Table of effective hole mass and density for crystals of 5 elements

For 11 crystals of 5 elements, the table gives the effective hole mass and density calculated with PBE in VASP. The mean atomic mass is not a calculated result but follows from the formula.

| crystal | structure | hole mass (mₑ) | mean atomic mass (u) | density (g/cm³) |
|---|---|---|---|---|
| NaLiNbPS6 | R3 | 1.3 | 34.6 | 2.35 |
| LaMgTlMoO6 | F-43m | 1.1 | 56.0 | 7.22 |
| ZnCd3TeSeS2 | Pm | 0.2 | 84.2 | 5.03 |
| RbHf2AlS4O2 | Cmmm | 0.8 | 63.0 | 5.00 |
| Mg2Zn2SiGeO8 | Imm2 | 1.2 | 29.1 | 4.74 |
| MgAl3InCdS8 | R3m | 1.3 | 42.1 | 3.41 |
| Zn3Cd3Te2Se2S2 | Pm | 0.3 | 84.2 | 5.14 |
| BaSrHfTiO6 | F-43m | 1.2 | 54.7 | 6.70 |
| ZrHfTi2Pb4O12 | Imm2 | 0.6 | 69.3 | 8.15 |
| HfSiGeSnO8 | Pmmm | 2.0 | 43.8 | 6.65 |
| Zn3HgTe2SeS | Cm | 0.1 | 95.4 | 5.82 |

Crystals with a larger effective hole mass mostly have a lower mean atomic mass. Not every pair follows this. For HfSiGeSnO8, the effective hole mass is larger than for Mg2Zn2SiGeO8 (2.0 mₑ against 1.2 mₑ), but the mean atomic mass is higher (43.8 u against 29.1 u). Of all entries, HfSiGeSnO8 has the largest effective hole mass, at 2.0 mₑ, and Zn3HgTe2SeS the smallest, at 0.1 mₑ.